**Crystals of three elements: volume per atom and net spin moment per atom**

For 18 crystals of three elements, the volume per atom and net spin moment per atom were calculated with TPSS using VASP 6.6.1. The results are collected in the following table.

\begin{tabular}{lrrr}
\hline
crystal & structure & volume per atom (Å³) & net moment per atom (μB) \\
\hline
MnRh2Sn & Heusler & 15.206 & 1.207 \\
MnAlNi2 & Heusler & 11.815 & 1.044 \\
MnGaPd2 & Heusler & 14.474 & 1.035 \\
MnGaNi2 & I4/mmm & 11.762 & 1.032 \\
MnNi2Sn & Heusler & 13.412 & 1.012 \\
YMn6Sn6 & P6/mmm & 17.322 & 0.990 \\
MnAlCu2 & Heusler & 12.653 & 0.879 \\
MnNiP & P-62m & 11.119 & 0.772 \\
GdB3O6 & C2/c & 9.940 & 0.700 \\
FeNiP & P-62m & 10.682 & 0.414 \\
HfVFe2 & Heusler & 13.380 & 0.257 \\
Co3Rh3W2 & Amm2 & 12.808 & 0.238 \\
VBeFe2 & Heusler & 10.144 & 0.218 \\
SrTi3O6 & R32 & 11.436 & 0.200 \\
SrCo2P2 & I4/mmm & 16.362 & 0.163 \\
CoNiSi2 & Pmm2 & 11.095 & 0.091 \\
Y3Ni13B2 & P6/mmm & 12.503 & 0.070 \\
Mn2Hg2N & Cmmm & 17.408 & 0.000 \\
\hline
\end{tabular}

The largest net spin moment per atom in the table belongs to MnRh2Sn (1.207 μB), whereas the smallest net spin moment per atom is found for Mn2Hg2N (0.000 μB). For the crystals considered here, the net spin moment per atom and the volume per atom vary largely independently of each other. Averaged over the 9 crystals that contain manganese, the net spin moment per atom is 0.886 μB. The average for the other crystals is 0.261 μB.